This table gives the maximum gap near the Fermi level, distance to the site's neighbours and change in volume per atom of 9 arsenic-doped crystals. Every value was computed with r2SCAN+D3(BJ) using the unnamed plane-wave code.

```
crystal     crystal structure                      defect  max. gap near the Fermi level (eV)  mean distance to neighbours (Å)  change in volume (%)
In2Si2O7                Fd-3m  As-doped, cell of 44 atoms                               1.059                           2.3446                 5.027
ZnS                    P6_3mc  As-doped, cell of 36 atoms                               2.302                           2.3768                 0.756
HfSnSe2S2                P3m1  As-doped, cell of 24 atoms                               0.695                           2.7097                −0.110
WS2                       R3m  As-doped, cell of 36 atoms                               1.005                           2.5328                −0.374
W2Mo2TeSe7                 Cm  As-doped, cell of 48 atoms                               0.913                           2.5440                −1.006
Bi2Sb2Te5S                 Pm  As-doped, cell of 40 atoms                               0.588                           2.7906                −1.187
Bi3SbTe5Se                R3m  As-doped, cell of 40 atoms                               0.535                           2.8539                −1.392
SnSeS                    P3m1  As-doped, cell of 27 atoms                               0.722                           2.6939                −1.772
Bi2Te3                   R-3m  As-doped, cell of 35 atoms                               0.640                           2.8171                −2.112
```

Across the table, distance to the site's neighbours mostly falls as change in volume per atom increases, so a larger change in volume per atom tends to mean a smaller distance to the site's neighbours. As-doped HfSnSe2S2 and As-doped W2Mo2TeSe7 run against this tendency: As-doped HfSnSe2S2 has the larger change in volume per atom of the two (−0.110 % against −1.006 %), yet its distance to the site's neighbours is larger (2.7097 Å against 2.5440 Å). Also against the trend: As-doped Bi2Sb2Te5S has a larger change in volume per atom than As-doped SnSeS (−1.187 % vs. −1.772 %) but a larger distance to the site's neighbours (2.7906 Å vs. 2.6939 Å).